### Table of band gap, ionisation energy and electron affinity for films that contain hydrogen

Listed below are 9 films that contain hydrogen and their band gap, ionisation energy and electron affinity, each computed in GPAW 26.7.0 with HSE06@PBE. The crystal structures used here had previously been relaxed with r2SCAN.

| crystal | crystal structure | film | band gap (eV) | ionisation energy (eV) | electron affinity (eV) |
|---|---|---|---|---|---|
| CdHClO(11-20) | P6_3mc | 5.5 Å | 4.4 | 8.49 | 4.07 |
| PbHBrO(100) | Pnma | 10.9 Å | 3.8 | 7.28 | 3.49 |
| LiHC2O2(010) | P-1 | 9.4 Å | 4.5 | 7.25 | 2.75 |
| SrHBr(100) | P4/nmm | 6.3 Å | 4.7 | 6.02 | 1.28 |
| NaHO(010) | P2_1/m | 11.8 Å | 4.3 | 5.58 | 1.31 |
| CaH2(010) | Pnma | 8.9 Å | 4.2 | 5.10 | 0.87 |
| NaH(001) | rock salt | 11.9 Å | 4.1 | 4.90 | 0.80 |
| Cs3HF2(001) | Immm | 6.4 Å | 3.6 | 4.29 | 0.65 |
| LaHS(100) | P4/nmm | 12.2 Å | 1.7 | 4.26 | 2.56 |

The smallest band gap was calculated for LaHS(100), 1.7 eV, whereas SrHBr(100) reaches the largest band gap in the set, 4.7 eV. When the crystals are compared in pairs, the one with the higher ionisation energy usually also has the larger band gap. Compare PbHBrO(100) and NaHO(010): the ionisation energy is higher for PbHBrO(100) (7.28 eV against 5.58 eV), whereas the band gap of PbHBrO(100) is smaller (3.8 eV against 4.3 eV). This does not follow the tendency. For Cs3HF2(001) and LaHS(100), the ionisation energies agree closely (4.29 eV and 4.26 eV), while the band gap is 3.6 eV for the first and 1.7 eV for the second.